Using MACE 0.3.16 with MACE-MPA-0+D3(BJ), I obtained the maximum shift of a host atom and outward shift of the neighbours of 18 sulfur vacancies, listed in the table below.

| crystal | crystal structure | defect | max. shift of a host atom (Å) | mean outward shift of neighbours (Å) |
|---|---|---|---|---|
| MgS | P6_3mc | S vacancy (site 2 of 4), cell of 47 atoms | 0.44 | -0.3 |
| CdHgS2 | P3m1 | S vacancy (site 5 of 6), cell of 35 atoms | 1.09 | -0.4 |
| Cd3Se2S | Cm | S vacancy (site 1 of 2), cell of 35 atoms | 0.66 | -0.3 |
| HfSeS | P-3m1 | S vacancy, cell of 23 atoms | 0.14 | 0.1 |
| MoSeS | P3m1 | S vacancy (site 4 of 4), cell of 35 atoms | 0.09 | 0.0 |
| WMoTe2S2 | P3m1 | S vacancy (next to 3 W), cell of 23 atoms | 0.17 | -0.1 |
| CaS | I4/mmm | S vacancy, −1.5% biaxial strain in the (001) plane, cell of 31 atoms | 0.07 | 0.1 |
| Mo2Se3S | P3m1 | S vacancy, cell of 23 atoms | 0.03 | 0.0 |
| Bi4Te3S3 | C2/m | S vacancy (6-fold site), cell of 29 atoms | 0.13 | -0.1 |
| MgZnCd2S4 | P3m1 | S vacancy (next to 1 Mg and 3 Zn), cell of 31 atoms | 0.79 | 0.0 |
| Cd6SeS5 | P3m1 | S vacancy (site 2 of 5), cell of 35 atoms | 0.73 | -0.5 |
| CdS | zinc blende | S vacancy, cell of 31 atoms | 0.62 | -0.4 |
| ZrHfS4 | P-3m1 | S vacancy (next to 3 Zr), cell of 23 atoms | 0.11 | 0.1 |
| Ga2SeS | P3m1 | S vacancy (site 4 of 4), cell of 47 atoms | 0.49 | -0.4 |
| Cd5SeS4 | R3m | S vacancy (site 1 of 4), cell of 29 atoms | 0.69 | -0.3 |
| Zn3Cd2SeS4 | R3m | S vacancy (site 1 of 4), cell of 29 atoms | 1.06 | -0.2 |
| WMoSe2S2 | P-6m2 | S vacancy, −1.5% biaxial strain in the (0001) plane, cell of 23 atoms | 0.06 | 0.0 |
| ZrHfSeS3 | P3m1 | S vacancy (site 2 of 3), cell of 23 atoms | 0.14 | 0.1 |

There is a general tendency for the maximum shift of a host atom to be smaller when the outward shift of the neighbours is larger. The tendency does not hold for the S vacancy in MgZnCd2S4 and the S vacancy in MgS. The outward shift of the neighbours of the S vacancy in MgZnCd2S4 is larger (0.0 Å, against -0.3 Å for the S vacancy in MgS). Its maximum shift of a host atom is larger (0.79 Å, against 0.44 Å).

Of the crystals in the table, the S vacancy in CdHgS2 has the largest maximum shift of a host atom (1.09 Å) and the S vacancy in Mo2Se3S the smallest (0.03 Å). Of the crystals in the table, 7 contain cadmium. Their mean maximum shift of a host atom is 0.81 Å, while that of the others is 0.17 Å.